Here we look at 18 films that contain germanium. For each one, the table gives the surface energy, density of states near the Fermi level and mean nearest-neighbour distance, calculated with PBEsol using GPAW.

| crystal | crystal structure | film | surface energy (J/m²) | DOS within 0.2 eV of the Fermi level (states/eV per atom) | mean nearest-neighbour distance (Å) |
|---|---|---|---|---|---|
| Zr2TaGe2(100) | P4/mbm | 3.5 Å | 2.5 | 1.53 | 2.7434 |
| Hf2Ge(101) | I4/mcm | 10.3 Å | 2.2 | 0.63 | 2.7416 |
| MoGe2(100) | Pnma | 9.5 Å | 2.1 | 0.59 | 2.5703 |
| Ta3Si2Ge4(001) | C222 | 6.7 Å | 2.0 | 0.98 | 2.6296 |
| TiNbGe2(100) | Cmmm | 7.2 Å | 2.0 | 0.94 | 2.6092 |
| NbWSi2Ge2(100) | C2/m | 16.3 Å | 2.0 | 0.47 | 2.6142 |
| Ni2SiGe(100) | Pmn2_1 | 5.1 Å | 1.9 | 0.44 | 2.2711 |
| TaGe2(001) | Fddd | 8.9 Å | 1.8 | 0.83 | 2.6227 |
| TiSiGe(001) | P2/c | 4.3 Å | 1.8 | 0.81 | 2.5099 |
| Ti2Si3Ge(100) | C2 | 4.2 Å | 1.7 | 0.65 | 2.4685 |
| CeNi2Ge2(100) | I4/mmm | 6.1 Å | 1.7 | 1.88 | 2.4355 |
| HfGe2(001) | Cmcm | 5.6 Å | 1.5 | 0.48 | 2.6427 |
| AuRuGe2(100) | Pmn2_1 | 5.5 Å | 1.4 | 0.55 | 2.4482 |
| LaPd2Ge2(100) | I4/mmm | 8.7 Å | 1.3 | 0.63 | 2.5990 |
| ZrGe(001) | rock salt | 21.6 Å | 1.1 | 0.21 | 2.6802 |
| Ca2GeSn(010) | Amm2 | 9.3 Å | 1.0 | 0.66 | 2.8743 |
| Si4GeC(11-20) | P3m1 | 7.2 Å | 0.9 | 0.24 | 2.1402 |
| CaGe2(11-20) | P6_3mc | 6.0 Å | 0.9 | 0.44 | 2.6329 |

In this table, the mean nearest-neighbour distance and the surface energy are not related in any clear way. The mean nearest-neighbour distance runs from 2.1402 Å for Si4GeC(11-20) up to 2.8743 Å for Ca2GeSn(010). NbWSi2Ge2(100) and LaPd2Ge2(100) are close in mean nearest-neighbour distance, 2.6142 Å against 2.5990 Å, yet they differ clearly in surface energy, 2.0 J/m² against 1.3 J/m².